VASP 6.6.1 calculations with PBEsol gave the distance to the site's neighbours, maximum gap near the Fermi level and change in volume per atom of the 9 point defects in crystals that contain carbon in the table.

```
crystal   crystal structure                                               defect  mean distance to neighbours (Å)  max. gap near the Fermi level (eV)  change in volume (%)
SiC                wurtzite  12.5% Sb, −0.75% biaxial strain in the (0001) plane                           2.0705                               1.540                  3.34
Si5SnC6                  R3                                               10% In                           2.1526                               1.802                  4.06
SnC                     R3m                                             14.3% Ga                           2.0974                               0.541                 -2.90
C                   diamond                                              3.12% N                           1.5890                               3.432                  0.49
TiSiC2               P6_3mc                           Ta-doped, cell of 32 atoms                           2.0318                               1.090                  0.64
CO2                  P3_121                           Ge-doped, cell of 27 atoms                           1.7287                               5.238                  8.43
CaMgC2O6                R-3                           Ga-doped, cell of 40 atoms                           1.7576                               4.620                  2.81
SrSnCO                 P3m1                            N-doped, cell of 36 atoms                           2.2648                               0.314                  0.44
Si5PbC6                  Cm                           Ge-doped, cell of 24 atoms                           2.0055                               0.671                  1.04
```

The change in volume per atom is largest for Ge-doped CO2 (8.43 %) and smallest for SnC with 14.3% Ga (-2.90 %). In this table, a larger maximum gap near the Fermi level usually comes with a larger change in volume per atom.

An exception: C with 3.12% N has a larger maximum gap near the Fermi level than SiC with 12.5% Sb (3.432 eV against 1.540 eV), yet its change in volume per atom is smaller (0.49 % against 3.34 %). Mean change in volume per atom: 3.89 % for the 3 crystals that contain oxygen, 1.11 % for the remaining ones.